We calculated the density, mean nearest-neighbour distance, band gap and lattice parameter c of 8 crystals with the wurtzite structure with PBEsol. The runs were done in SIESTA. The table shows the results.

\begin{tabular}{lrrrr}
\hline
crystal & density (g/cm³) & mean nearest-neighbour distance (Å) & band gap (eV) & c (Å) \\
\hline
WN & 14.132 & 1.99 & 0.00 & 6.43 \\
LiBr & 2.861 & 2.54 & 4.86 & 6.63 \\
SiC & 3.173 & 1.89 & 2.13 & 5.07 \\
AuCl & 8.928 & 2.35 & 0.00 & 8.32 \\
GaGe & 5.166 & 2.45 & 0.00 & 7.36 \\
LiCl & 1.695 & 2.38 & 5.76 & 6.12 \\
CuF & 6.086 & 1.91 & 0.15 & 6.73 \\
LiI & 3.395 & 2.77 & 4.47 & 7.33 \\
\hline
\end{tabular}

The density and the band gap tend to move in opposite directions. A higher density mostly goes with a smaller band gap. The tendency does not hold for CuF and GaGe. The density of CuF is higher (6.086 g/cm³, against 5.166 g/cm³ for GaGe). Its band gap is larger (0.15 eV, against 0.00 eV).